# Results for crystals of the Cu3Au type: density and lattice parameter a

For 11 crystals of the Cu3Au type, the density and lattice parameter a were calculated with PBE+D3, using CP2K 2026.2. The results are given in the table below. Unlike the other columns, the mean atomic mass is not calculated but taken from the formula.

```
crystal  density (g/cm³)   a (Å)  mean atomic mass (u)
AlCu3                7.5  3.6337                 54.41
AgAs3                7.3  4.2284                 83.16
LuIn3                9.0  4.5715                129.86
AgSb3                7.7  4.6662                118.29
AgSn3                7.6  4.6664                116.00
LaIn3                7.5  4.7526                120.84
LaSn3                7.4  4.8079                123.76
AgPb3               10.7  4.8361                182.37
LaPb3               10.5  4.9330                190.13
CaBi3                9.0  4.9721                166.75
LaBi3               10.2  5.0003                191.46
```

On the whole, a larger lattice parameter a goes together with a higher mean atomic mass in this table. One exception concerns AgSn3 and LuIn3. The lattice parameter a is larger for AgSn3 (4.6664 Å) than for LuIn3 (4.5715 Å), while the mean atomic mass of AgSn3, at 116.00 u, is lower than that of LuIn3, at 129.86 u.